Calculated distance to the site's neighbours, change in volume per atom and density of states near the Fermi level for point defects in crystals that contain niobium

The table below lists the distance to the site's neighbours, change in volume per atom and density of states near the Fermi level of 16 point defects in crystals that contain niobium, all calculated with PBE+D3(BJ) in VASP.

| crystal | crystal structure | defect | mean distance to neighbours (Å) | change in volume (%) | DOS within 0.4 eV of the Fermi level (states/eV per atom) |
|---|---|---|---|---|---|
| NbWSe2S2 | P-6m2 | F-doped, cell of 24 atoms | 2.287 | -1.092 | 0.343 |
| Nb2W2Se7S | Pm | 7.14% Sb | 2.922 | 0.455 | 0.364 |
| NbMoSe4 | P-3m1 | 25% Ta | 2.581 | 0.018 | 0.375 |
| TaNbSe3S | P3m1 | Bi-doped, cell of 36 atoms | 3.044 | 0.308 | 0.627 |
| NbW2MoS8 | P-6m2 | 3.12% Sb | 2.929 | 1.114 | 0.169 |
| TaNbW2Se8 | Pmm2 | As-doped, cell of 24 atoms | 2.590 | -0.500 | 0.418 |
| NbSn3Se2S6 | P-3m1 | Br-doped, cell of 36 atoms | 2.868 | 0.758 | 0.289 |
| TaNbS4 | P-3m1 | 12.5% Br | 2.693 | 2.267 | 0.493 |
| NbWTe2S2 | P3m1 | 12.5% Bi | 3.074 | -0.548 | 0.396 |
| NbW2MoSe8 | P-6m2 | Br-doped, cell of 36 atoms | 2.630 | -0.531 | 0.284 |
| NbSnS4 | P-3m1 | Ga-doped, cell of 24 atoms | 2.449 | -3.210 | 0.436 |
| NbMoS4 | P-6m2 | Fe-doped, cell of 24 atoms | 2.318 | -1.169 | 0.510 |
| HfNbS4 | P-3m1 | 25% N | 2.068 | -13.627 | 0.539 |
| ZrNbMo2S8 | P3m1 | In-doped, cell of 36 atoms | 2.652 | 2.334 | 0.406 |
| NbMo3S8 | Pmm2 | Fe-doped, cell of 24 atoms | 2.309 | -1.159 | 0.401 |
| NbMoSe2S2 | P-6m2 | 25% Cl | 2.542 | -1.152 | 0.607 |

In general, the change in volume per atom rises with the distance to the site's neighbours, though not in every case. The trend does not hold for NbWTe2S2 with 12.5% Bi and In-doped ZrNbMo2S8. Although the distance to the site's neighbours of NbWTe2S2 with 12.5% Bi is larger (3.074 Å compared with 2.652 Å), its change in volume per atom of -0.548 % is smaller than the 2.334 % of In-doped ZrNbMo2S8.